We calculated the densities of states near the Fermi level of 17 crystals of space group P4/mmm with LDA, using FLEUR, and collected the results in the table below. For the structures, we relied on a prior relaxation with PBEsol. We list the mean atomic mass for reference. It is taken from the formula rather than computed.

```
crystal    DOS within 0.2 eV of the Fermi level (states/eV per atom)  mean atomic mass (u)
TiRu6Mo                                                        1.176                    94
BaSrIr2O6                                                      0.784                    71
FePt                                                           0.711                   125
V2FeRu                                                         1.345                    65
TaVC2                                                          0.495                    64
Ta2RuW                                                         0.442                   162
Y2InPdSn4                                                      0.483                   109
FePdPt2                                                        1.274                   138
Ru2SiGe                                                        0.149                    76
Mn2Fe5Co3                                                      1.182                    57
BaPd2Bi2                                                       0.488                   154
Ti2InS4I                                                       0.749                    58
AuBi                                                           0.416                   203
Hf3TiC4                                                        0.147                    79
ZrHfTi2N4                                                      0.397                    53
YTi2S4I                                                        0.490                    55
Al3CoCu2                                                       0.431                    44
```

The highest density of states near the Fermi level in the table belongs to V2FeRu (1.345 states/eV per atom), and the lowest to Hf3TiC4 (0.147 states/eV per atom). In this table there is no clear relation between the mean atomic mass and the density of states near the Fermi level. With mean atomic masses of 65 u and 64 u, V2FeRu and TaVC2 are almost level, but the density of states near the Fermi level separates them clearly: 1.345 states/eV per atom against 0.495 states/eV per atom. If we take only the 4 crystals that contain iron, the mean density of states near the Fermi level is 1.128 states/eV per atom. For the rest it is 0.511 states/eV per atom.

Whether all of these crystals can be made is not something these calculations show, and a few exist only on paper.